For 6 point defects in crystals that contain hafnium, we calculated the distance to the site's neighbours and change in volume per atom with PET-OMat-S, running UPET. Here is what came out.

```
crystal,crystal structure,defect,mean distance to neighbours (Å),change in volume (%)
ZrHf3Ti2N6,C2/m,"Ru-doped, cell of 24 atoms",2.242,0.137
HfTi4CN4,R3m,8.33% Se,2.473,5.382
HfNiSi2,Pmn2_1,25% Al,2.628,5.656
Hf4CN3,Cmmm,12.5% Zr,2.307,0.492
ZrHfCN,R3m,"Na-doped, cell of 28 atoms",2.415,0.496
Sr2HfCrO6,Fm-3m,"Sb-doped, cell of 40 atoms",1.970,2.173
```

None of the other crystals reaches the distance to the site's neighbours of HfNiSi2 with 25% Al, which is 2.628 Å, and none goes below that of Sb-doped Sr2HfCrO6, which is 1.970 Å. Where the distance to the site's neighbours is larger, the change in volume per atom is usually larger too. The trend does not hold for Hf4CN3 with 12.5% Zr compared with Sb-doped Sr2HfCrO6. With 2.307 Å against 1.970 Å, Hf4CN3 with 12.5% Zr has the larger distance to the site's neighbours, but its change in volume per atom of 0.492 % is smaller than that of Sb-doped Sr2HfCrO6, which is 2.173 %.